## Results for films that contain tellurium: minimum direct gap, ionisation energy and electron affinity

The following 7 films that contain tellurium were calculated with PBE. The program was VASP. The table shows their minimum direct gap, ionisation energy and electron affinity. Each structure had first been relaxed with a different method, PBEsol.

```
crystal,crystal structure,film,minimum direct gap (eV),ionisation energy (eV),electron affinity (eV)
AlAgTe2(11-20),P3m1,8.8 Å,1.348,5.2,4.049
HgTe(110),zinc blende,14.0 Å,0.311,4.8,4.481
ZnTe(11-20),wurtzite,10.7 Å,2.005,5.2,3.238
SrTe(110),rock salt,9.4 Å,1.877,4.2,2.530
Bi2TeO2(101),I4/mmm,11.3 Å,0.734,3.9,3.273
CdTe(10-10),P3_121,5.2 Å,1.325,5.3,4.066
Ge3Sn2Te3Se2(010),Cm,4.2 Å,0.597,4.4,3.848
```

On the whole, the electron affinity is smaller where the minimum direct gap is larger. This is a tendency, not a law. AlAgTe2(11-20) is an exception. Its minimum direct gap is larger than that of Bi2TeO2(101) (1.348 eV against 0.734 eV). Yet its electron affinity, 4.049 eV, is larger than that of Bi2TeO2(101), 3.273 eV. At the top of the range lies ZnTe(11-20), with a minimum direct gap of 2.005 eV. At the bottom lies HgTe(110), with 0.311 eV.